# Calculated minimum direct gap, effective hole mass and volume per atom of crystals of space group R3m that contain germanium

For 10 crystals of space group R3m that contain germanium, the minimum direct gap, effective hole mass and volume per atom come from calculations with PBEsol in the unnamed plane-wave code. The table collects them.

| crystal | minimum direct gap (eV) | hole mass (mₑ) | volume per atom (Å³) |
|---|---|---|---|
| CsGeI3 | 0.7 | 0.1 | 41.452 |
| CsGeBr3 | 0.5 | 0.1 | 33.038 |
| GeTe | 0.5 | 0.1 | 26.189 |
| Si3Ge11 | 0.3 | 0.1 | 22.134 |
| Si7Ge3 | 1.1 | 0.2 | 20.757 |
| HfGeN2 | 1.4 | 0.6 | 13.036 |
| GaInGeO4 | 1.7 | 3.6 | 13.026 |
| GeC | 3.2 | 0.5 | 11.881 |
| Si4GeC5 | 2.6 | 0.5 | 10.643 |
| SiGe4SnN8 | 1.5 | 0.7 | 10.207 |

In general, a larger effective hole mass goes with a smaller volume per atom. Compare GaInGeO4 with Si4GeC5. The effective hole mass is 3.6 mₑ for GaInGeO4 and 0.5 mₑ for Si4GeC5. The volume per atom is 13.026 Å³ for GaInGeO4 and 10.643 Å³ for Si4GeC5, so it is larger for the crystal with the larger effective hole mass. The volume per atom ranges from 10.207 Å³ for SiGe4SnN8 to 41.452 Å³ for CsGeI3.